Distance to the site's neighbours, substitution energy, maximum gap near the Fermi level and change in volume per atom for a set of point defects in crystals that contain beryllium

The table lists distance to the site's neighbours, substitution energy, maximum gap near the Fermi level and change in volume per atom for 9 point defects in crystals that contain beryllium, calculated with r2SCAN in the unnamed plane-wave code.

| crystal | crystal structure | defect | mean distance to neighbours (Å) | substitution energy (eV) | max. gap near the Fermi level (eV) | change in volume (%) |
|---|---|---|---|---|---|---|
| BeO | P4_2/mnm | Br-doped, cell of 64 atoms | 2.127 | 12.2 | 7.347 | 4.776 |
| BeTe | zinc blende | S-doped, cell of 54 atoms | 2.211 | -0.9 | 2.354 | -1.471 |
| BeCd3S4 | P-43m | As-doped, cell of 32 atoms | 2.250 | 2.7 | 1.610 | 0.834 |
| Na2Be2O3 | P2_1/c | Ag-doped, cell of 28 atoms | 2.335 | 3.0 | 3.774 | 1.404 |
| BeS | zinc blende | Sb-doped, cell of 54 atoms | 2.345 | 5.1 | 2.079 | 1.885 |
| BeCdSn2P4 | I-4 | Ga-doped, cell of 32 atoms | 2.374 | -0.1 | 1.195 | -1.688 |
| BeSnAs2 | I-42d | Al-doped, cell of 32 atoms | 2.472 | -0.3 | 0.988 | -1.549 |
| BeCdGe2P4 | I-4 | Hg-doped, cell of 40 atoms | 2.498 | 0.6 | 1.221 | -0.064 |
| Zn4BeTe2Se3 | Imm2 | Li-doped, cell of 30 atoms | 2.587 | -0.2 | 1.694 | -0.267 |

On the whole, the distance to the site's neighbours is smaller for crystals whose maximum gap near the Fermi level is larger. Not every pair fits. Although the maximum gap near the Fermi level of Li-doped Zn4BeTe2Se3 is larger than that of Ga-doped BeCdSn2P4 (1.694 eV, 1.195 eV), its distance to the site's neighbours, 2.587 Å, is larger than the 2.374 Å of Ga-doped BeCdSn2P4. The distance to the site's neighbours ranges from 2.127 Å for Br-doped BeO to 2.587 Å for Li-doped Zn4BeTe2Se3. Defect energies are given for neutral defects, with atoms exchanged with the pure elements.